Defect formation energy, outward shift of the neighbours and maximum shift of a host atom of point defects in crystals that contain mercury

Here 9 point defects in crystals that contain mercury appear with their defect formation energy, outward shift of the neighbours and maximum shift of a host atom, each computed with PET-OMAD-S using UPET.

```
crystal     crystal structure                                                       defect  defect formation energy (eV)  mean outward shift of neighbours (Å)  max. shift of a host atom (Å)
HgCdTe2                 P-4m2                          Hg-on-Cd antisite, cell of 32 atoms                          0.49                                 0.005                           0.01
Hg2TeSe                  P3m1  Se-on-Hg antisite (next to 1 Se and 3 Te), cell of 36 atoms                          1.28                                 0.055                           0.27
Zn3Hg2SeS4                R3m                    S vacancy (site 2 of 4), cell of 29 atoms                          1.39                                -0.353                           0.60
CdHg3Te4                 Pmm2                   Hg vacancy (site 2 of 4), cell of 31 atoms                          1.63                                -0.322                           0.40
ZnHg2Te3                   Cm                   Zn vacancy (site 2 of 2), cell of 23 atoms                          1.89                                -0.195                           0.25
Zn2HgTe2Se              I-4m2                                 Zn vacancy, cell of 29 atoms                          1.97                                -0.162                           0.32
Ti3Hg                   Pm-3n                                 Ti vacancy, cell of 31 atoms                          2.09                                -0.009                           0.07
ZnHgS2                   P3m1                                 Hg vacancy, cell of 35 atoms                          2.28                                -0.238                           0.31
Zn7HgSe2S6                 Cm             Zn-on-S antisite (site 5 of 6), cell of 32 atoms                          4.35                                 0.147                           0.29
```

Of all entries, the Zn-on-S antisite in Zn7HgSe2S6 reaches the largest outward shift of the neighbours (0.147 Å), while the S vacancy in Zn3Hg2SeS4 stays at the smallest (-0.353 Å). The table shows a tendency for the outward shift of the neighbours to decrease as the maximum shift of a host atom increases. The Zn-on-S antisite in Zn7HgSe2S6 breaks the pattern relative to the Ti vacancy in Ti3Hg. Its maximum shift of a host atom is larger (0.29 Å against 0.07 Å), and still its outward shift of the neighbours is larger (0.147 Å against -0.009 Å).

The defect energies are for neutral defects, with atoms exchanged with the pure elements.